### Density and mean nearest-neighbour distance calculated for crystals that contain copper

In this example, 15 crystals that contain copper are compared. Their density and mean nearest-neighbour distance were calculated with rev-vdW-DF2, using VASP 6.6.1.

```
crystal,structure,density (g/cm³),mean nearest-neighbour distance (Å)
CuSn,NiAs type,7.83,2.77
In3CuAg2Au9,P3m1,13.12,2.71
CuAg2Ru,P3m1,10.60,2.67
CdCuAgGeTe4,I-4,5.88,2.64
ZnCu,CsCl type,8.38,2.55
Cu3Se2S,P4/nmm,5.79,2.37
CuF,I4/mmm,5.75,2.17
CuO,rock salt,7.05,2.11
Mg2CdCuO4,P4mm,5.36,2.05
CuBiO2,Pma2,7.59,1.99
FeCuO4,Amm2,5.21,1.88
CuPH4,Cmmm,3.33,1.76
CuSbH4,Cmmm,4.88,1.76
CuSiO3,Pmma,3.99,1.70
Cu2SO4,P2/c,4.07,1.63
```

It can be seen that mean nearest-neighbour distance and density mostly rise together: the crystals with a larger mean nearest-neighbour distance usually have a higher density. An exception to this tendency is formed by Cu3Se2S and CuBiO2. The mean nearest-neighbour distance of Cu3Se2S is larger (2.37 Å against 1.99 Å), yet its density (5.79 g/cm³) is lower than that of CuBiO2 (7.59 g/cm³).

A further exception is found for CuSn and CuAg2Ru. The larger mean nearest-neighbour distance is held by CuSn (2.77 Å against 2.67 Å), yet its density is lower: 7.83 g/cm³ compared with 10.60 g/cm³ for CuAg2Ru. The smallest mean nearest-neighbour distance in this set, 1.63 Å, belongs to Cu2SO4, and the largest mean nearest-neighbour distance, 2.77 Å, belongs to CuSn. If CuAg2Ru is compared with CdCuAgGeTe4, almost equal values of mean nearest-neighbour distance are found, 2.67 Å and 2.64 Å. The density is clearly different, though: 10.60 g/cm³ and 5.88 g/cm³.